**Crystals of space group P4/nmm that contain fluorine: minimum optical phonon frequency, maximum zone-centre phonon frequency without LO shift and lattice parameter a**

The minimum optical phonon frequency, maximum zone-centre phonon frequency without LO shift and lattice parameter a shown below were not measured but calculated, with PET-MAD-S 1.6+D3(BJ) in UPET 0.3.1, for 7 crystals of space group P4/nmm that contain fluorine. The mean atomic mass in the table is not a result of the calculations. It follows directly from the chemical formula.

```json
[
  {"crystal": "CaGeF4", "min. optical phonon at Γ (cm⁻¹)": -134.0, "max. phonon at Γ, no LO shift (cm⁻¹)": 531, "a (Å)": 4.048, "mean atomic mass (u)": 31.4},
  {"crystal": "BaBiS2F", "min. optical phonon at Γ (cm⁻¹)": -98.5, "max. phonon at Γ, no LO shift (cm⁻¹)": 377, "a (Å)": 4.136, "mean atomic mass (u)": 85.9},
  {"crystal": "CaPbF4", "min. optical phonon at Γ (cm⁻¹)": -95.8, "max. phonon at Γ, no LO shift (cm⁻¹)": 457, "a (Å)": 4.365, "mean atomic mass (u)": 53.9},
  {"crystal": "SrPbF4", "min. optical phonon at Γ (cm⁻¹)": -36.4, "max. phonon at Γ, no LO shift (cm⁻¹)": 450, "a (Å)": 4.451, "mean atomic mass (u)": 61.8},
  {"crystal": "BaAuTeF", "min. optical phonon at Γ (cm⁻¹)": -31.1, "max. phonon at Γ, no LO shift (cm⁻¹)": 218, "a (Å)": 4.619, "mean atomic mass (u)": 120.2},
  {"crystal": "BaPbF4", "min. optical phonon at Γ (cm⁻¹)": 30.1, "max. phonon at Γ, no LO shift (cm⁻¹)": 426, "a (Å)": 4.531, "mean atomic mass (u)": 70.1},
  {"crystal": "BaLiTeF", "min. optical phonon at Γ (cm⁻¹)": 73.4, "max. phonon at Γ, no LO shift (cm⁻¹)": 379, "a (Å)": 4.458, "mean atomic mass (u)": 72.7}
]
```

Of all the crystals listed, BaAuTeF has the largest lattice parameter a (4.619 Å) and CaGeF4 the smallest (4.048 Å). As a rule of thumb for this table, a larger lattice parameter a mostly comes with a higher minimum optical phonon frequency, even if not every pair of crystals follows it. We should not expect the rule to hold for every pair. For BaAuTeF and BaLiTeF, the lattice parameter a values are 4.619 Å and 4.458 Å, so BaAuTeF has the larger one, but the minimum optical phonon frequency values are −31.1 cm⁻¹ and 73.4 cm⁻¹, and the minimum optical phonon frequency of BaAuTeF is lower. If we follow one element down its group while keeping everything else fixed, as in CaPbF4 4.365 Å, SrPbF4 4.451 Å, BaPbF4 4.531 Å, the lattice parameter a goes up at each step. Here is a point that often confuses beginners. When a table of phonon frequencies shows a negative number, it is reporting an imaginary frequency, and an imaginary frequency means that the structure is not stable in the form shown. A calculation of this kind does not reveal whether each crystal can be made in practice, and some of the crystals here exist only on paper.